### Data brief: lattice parameter a and formation energy of crystals of space group Cmme that contain molybdenum

Using MACE 0.3.16, MACE-MPA-0 calculations were carried out for 6 crystals of space group Cmme that contain molybdenum. The table holds their calculated lattice parameter a and formation energy. Mean atomic masses were taken from the chemical formulas, not from the calculations.

| crystal | a (Å) | mean atomic mass (u) | formation energy (eV/atom) |
|---|---|---|---|
| TiMoSi4 | 4.52 | 43 | -0.4690 |
| NbMoSi4 | 4.59 | 50 | -0.5024 |
| WMo | 3.17 | 140 | -0.0060 |
| NbMo | 3.23 | 94 | -0.0554 |
| RuMoSi4 | 4.48 | 52 | -0.4165 |
| CoMoSi4 | 4.46 | 45 | -0.2538 |

The largest lattice parameter a in the table belonged to NbMoSi4 (4.59 Å), the smallest to WMo (3.17 Å). The formation energy ran in reverse to the lattice parameter a throughout the table, with no exceptions.